### Crystals that contain magnesium: calculated volume per atom and band gap

Using VASP 6.6.1 with PBEsol, volume per atom and band gap were calculated for 12 crystals that contain magnesium. The table gives the results.

```
crystal,structure,volume per atom (Å³),band gap (eV)
MgCd4Te5,R3m,34.1,0.859
MgHgTe2,P3m1,34.0,0.263
MgCd4HgSe6,Cm,28.0,0.493
Mg3Cd5Hg2Se8S2,Pm,27.0,0.360
CaYMg4,P-6m2,26.3,0.000
Mg2Bi,Amm2,25.2,0.000
MgGaCd,I-4m2,22.8,0.000
MgZn3Se2S2,Cm,21.6,1.514
MgNiPBr,Pmm2,21.5,0.000
Mg4ReN4,P-43m,12.4,0.000
Mg2AlIn3O8,R-3m,12.0,2.110
Mg3ZnSi4O12,C2,10.9,4.086
```

At 34.1 Å³, the volume per atom of MgCd4Te5 is the largest in the set, while Mg3ZnSi4O12 sits at the bottom with 10.9 Å³. No clear relation between band gap and volume per atom shows up in this table. Splitting the table, the 3 crystals that contain mercury give a mean volume per atom of 29.7 Å³, and the remaining ones 20.8 Å³.